### Calculated mean nearest-neighbour distance, minimum direct gap and energy above the bulk for sheets that contain sulfur

The following values of mean nearest-neighbour distance, minimum direct gap and energy above the bulk were obtained by calculation for 10 sheets that contain sulfur. All calculations used PBE+D3(BJ) as implemented in the unnamed plane-wave code.

```
crystal                form  mean nearest-neighbour distance (Å)  minimum direct gap (eV)  energy above the bulk (J/m²)
Pt4Se7S        single layer                               2.4773                    1.533                          0.63
W3Se2S4            3 layers                               2.4345                    1.129                          0.61
Mo3Se5S            3 layers                               2.4831                    1.085                          0.58
WMo2S6             2 layers                               2.4029                    1.174                          0.56
GeSn2Se5S          2 layers                               2.6036                    0.336                          0.39
Sb2TeSeS       single layer                               2.7879                    1.128                          0.39
GeSnSe3S           2 layers                               2.5450                    0.404                          0.38
Sn3Se5S            2 layers                               2.6807                    0.711                          0.37
AlGa2In3Se3S3      3 layers                               2.4901                    0.645                          0.33
Al2SeS         single layer                               2.3847                    2.701                          0.28
```

A larger mean nearest-neighbour distance mostly goes together with a smaller minimum direct gap in this table. One departure from this concerns Sb2TeSeS and GeSnSe3S. Although the mean nearest-neighbour distance of Sb2TeSeS is larger, at 2.7879 Å against 2.5450 Å, its minimum direct gap is larger, at 1.128 eV against 0.404 eV. Among these crystals the mean nearest-neighbour distance is largest for Sb2TeSeS (2.7879 Å) and smallest for Al2SeS (2.3847 Å).